**Oxygen-doped crystals: change in volume per atom and distance to the site's neighbours**

Calculations with SevenNet-0+D3(BJ), run in SevenNet, supplied the change in volume per atom and distance to the site's neighbours of the 11 oxygen-doped crystals collected in the table below.

| crystal | crystal structure | defect | change in volume (%) | mean distance to neighbours (Å) |
|---|---|---|---|---|
| Sn3N4 | P31c | O-doped, cell of 28 atoms | 0.534 | 2.11 |
| SbI3Cl8 | P-1 | O-doped, cell of 36 atoms | -1.222 | 1.83 |
| Si3Ge3N8 | P-6 | O-doped, cell of 28 atoms | -0.149 | 1.91 |
| GaN | zinc blende | O-doped, cell of 32 atoms | 1.620 | 2.06 |
| AlGa3P2N2 | P3m1 | O-doped, cell of 32 atoms | 1.461 | 2.15 |
| Al2PN | Cm | O-doped, −2.25% biaxial strain in the (10-10) plane, cell of 32 atoms | -2.144 | 1.95 |
| YSc2GaN4 | Pmmm | O-doped, cell of 32 atoms | 0.025 | 2.32 |
| AlGa2In3N6 | P3m1 | O-doped, cell of 48 atoms | -0.129 | 2.13 |
| ZnGeN2 | R3m | O-doped, cell of 28 atoms | 2.289 | 2.11 |
| VF2 | P4_2/mnm | O-doped, +0.5% biaxial strain in the (001) plane, cell of 24 atoms | -0.419 | 1.98 |
| SrS | rock salt | O-doped, cell of 32 atoms | -2.184 | 2.81 |

The change in volume per atom and the distance to the site's neighbours show no clear connection in this table. Averaged over the 8 crystals that contain nitrogen, the change in volume per atom comes to 0.438 %. The remaining crystals average -1.275 %.